Log entry: effective electron mass and band gap of crystals that contain cadmium

This entry collects 13 crystals that contain cadmium. For each one I list the effective electron mass and band gap, calculated in VASP 6.6.1 at the r2SCAN level. Before these runs, the structures were relaxed with PBE. I should keep in mind that some of these crystals are only hypothetical. The calculations say nothing about whether they can be made.

| crystal | structure | electron mass (mₑ) | band gap (eV) |
|---|---|---|---|
| CdPdO2 | Pmna | 0.58 | 1.11 |
| Cd2Hg2SeS3 | Amm2 | 0.05 | 0.31 |
| Cd10TeSe8S | C222 | 0.09 | 0.96 |
| MgCd4O5 | R3m | 0.10 | 0.32 |
| Ti2MnCdO6 | R3 | 2.27 | 1.96 |
| CdGe2SnO7 | C2 | 0.25 | 2.25 |
| Zn4CdS5 | I-4m2 | 0.19 | 2.20 |
| Zn3CdTe2Se2 | Cmm2 | 0.10 | 1.14 |
| Zn3CdO4 | Amm2 | 0.12 | 0.63 |
| MgCdSeS | P3m1 | 0.19 | 1.69 |
| Cd4Te2SeS | Pm | 0.10 | 0.55 |
| Cs2CdHgF6 | Fm-3m | 0.43 | 2.34 |
| Mg2CdHgSe4 | Pmm2 | 0.14 | 1.37 |

- Crystals with a larger band gap mostly have a larger effective electron mass as well, though not in every case.
- Compare Zn4CdS5 and CdPdO2. The band gap of Zn4CdS5 is larger (2.20 eV against 1.11 eV), and still its effective electron mass is smaller (0.19 mₑ against 0.58 mₑ).
- There is one more case of this kind. Although the band gap of Cd10TeSe8S (0.96 eV) is larger than that of MgCd4O5 (0.32 eV), the effective electron mass of Cd10TeSe8S is smaller, 0.09 mₑ compared with 0.10 mₑ for MgCd4O5.
- Cs2CdHgF6 has the largest band gap in the table (2.34 eV), and Cd2Hg2SeS3 has the smallest band gap (0.31 eV).